### Calculated Fermi velocity and lattice parameter a of crystals of space group R-3m

The Fermi velocity and lattice parameter a of 9 crystals of space group R-3m are given below. These values come from calculations with rev-vdW-DF2 in VASP. The mean atomic mass is not a calculated result. It follows directly from the chemical formula.

| crystal | mean atomic mass (u) | mean Fermi velocity (×10⁵ m/s) | a (Å) |
|---|---|---|---|
| Ca2N | 31.39 | 4.52 | 3.58 |
| Ge | 72.63 | 7.26 | 4.06 |
| PdTe | 117.01 | 7.39 | 4.02 |
| TaGe | 126.79 | 4.92 | 2.85 |
| AlCo | 42.96 | 3.53 | 2.70 |
| Cd2TeSe | 107.85 | 4.53 | 4.14 |
| AuO2 | 76.32 | 2.24 | 3.35 |
| TaSe2 | 112.96 | 5.02 | 3.46 |
| GePb | 139.91 | 9.66 | 3.47 |

The mean atomic mass and the Fermi velocity go roughly hand in hand here. A higher mean atomic mass generally comes with a higher Fermi velocity. An example against the trend is TaGe compared with Ge. With 126.79 u against 72.63 u, TaGe has the higher mean atomic mass. Its Fermi velocity, however, is lower: 4.92 ×10⁵ m/s against 7.26 ×10⁵ m/s. The highest Fermi velocity in the table belongs to GePb, at 9.66 ×10⁵ m/s. The lowest belongs to AuO2, at 2.24 ×10⁵ m/s.